Listed here are 6 crystals that contain lutetium with their density, entropy at 298 K and linear thermal expansion coefficient at 300 K. All values were calculated with PBEsol in VASP.

| crystal | structure | density (g/cm³) | entropy at 298 K (J/(K·mol of atoms)) | linear thermal expansion at 300 K (×10⁻⁶/K) |
|---|---|---|---|---|
| LuRh2 | cubic Laves | 12.62 | 38.5 | 9 |
| LuNi2Si2 | I4/mmm | 8.20 | 28.0 | 10 |
| LuY2B6 | R-3m | 6.68 | 15.7 | 6 |
| LuBi2IO4 | P4/mmm | 9.18 | 29.5 | 14 |
| LuPd2Si2 | I4/mmm | 9.07 | 32.3 | 11 |
| LuPt3 | Cu3Au type | 19.54 | 40.1 | 9 |

Among these crystals, the highest density belongs to LuPt3, at 19.54 g/cm³, and the lowest to LuY2B6, at 6.68 g/cm³. Crystals with a higher density mostly have a higher entropy at 298 K as well. For LuBi2IO4 and LuPd2Si2, the tendency is reversed. Although LuBi2IO4 has the higher density (9.18 g/cm³ against 9.07 g/cm³), its entropy at 298 K of 29.5 J/(K·mol of atoms) is lower than that of LuPd2Si2, 32.3 J/(K·mol of atoms).